Computed Young's modulus and lattice parameter a for a set of crystals of the Cu3Au type that contain platinum

This entry collects the Young's modulus and lattice parameter a of 8 crystals of the Cu3Au type that contain platinum. The values are results of PET-OMAD-S calculations performed with UPET.

```
crystal  Young's modulus (GPa)  a (Å)
Au3Pt                    79.27  4.031
Pt3Ru                   302.85  3.876
PtIr3                   495.16  3.849
Pd3Pt                   141.90  3.881
Pt3Rh                   231.07  3.881
AuPt3                   113.78  3.955
Pt3Ir                   268.73  3.894
PtRh3                   407.78  3.811
```

Of the crystals in the table, Au3Pt has the largest lattice parameter a, at 4.031 Å, and PtRh3 the smallest, at 3.811 Å. The Young's modulus generally decreases as the lattice parameter a increases. Where the lattice parameter a is larger, the Young's modulus is for the most part lower. An exception is found in Pt3Ir and Pd3Pt. The lattice parameter a of Pt3Ir is larger (3.894 Å against 3.881 Å), but its Young's modulus, at 268.73 GPa, is higher than that of Pd3Pt, at 141.90 GPa.